Results for films that contain carbon: ionisation energy, electron affinity and surface energy

The following table gives calculated values for 10 films that contain carbon: the ionisation energy, electron affinity and surface energy, obtained with PBE in VASP.

| crystal | crystal structure | film | ionisation energy (eV) | electron affinity (eV) | surface energy (J/m²) |
|---|---|---|---|---|---|
| Ag4GeCS6(010) | Cm | 17.7 Å | 5.5 | 4.69 | 0.1 |
| Rb2PdC2(11-20) | P-3m1 | 10.9 Å | 2.3 | 1.33 | 0.3 |
| SiGe2C(11-20) | P3m1 | 3.6 Å | 4.4 | 4.38 | 0.5 |
| Ga2CS(11-20) | R3m | 5.3 Å | 4.9 | 4.42 | 1.1 |
| Si3C(100) | Fmm2 | 10.2 Å | 5.0 | 4.42 | 1.1 |
| VTlC2(11-20) | R3m | 5.2 Å | 4.4 | 4.28 | 1.2 |
| NbGaC2(10-10) | P6_3mc | 5.9 Å | 3.6 | 3.34 | 1.5 |
| Al2Ga2C3(11-20) | R-3m | 8.4 Å | 4.8 | 3.92 | 1.5 |
| Si2C(100) | Imm2 | 6.5 Å | 5.2 | 4.84 | 1.6 |
| VSi3C4(11-20) | P3m1 | 7.8 Å | 4.5 | 4.46 | 2.3 |

With 5.5 eV, the ionisation energy of Ag4GeCS6(010) is the highest in the table. The ionisation energy of Rb2PdC2(11-20), 2.3 eV, is the lowest. There is a general trend in the table. When the ionisation energy is higher, the electron affinity is in most cases larger as well. An exception can be seen in Al2Ga2C3(11-20) and SiGe2C(11-20). With an ionisation energy of 4.8 eV against 4.4 eV, Al2Ga2C3(11-20) has the higher ionisation energy, and still its electron affinity is smaller: 3.92 eV against 4.38 eV for SiGe2C(11-20).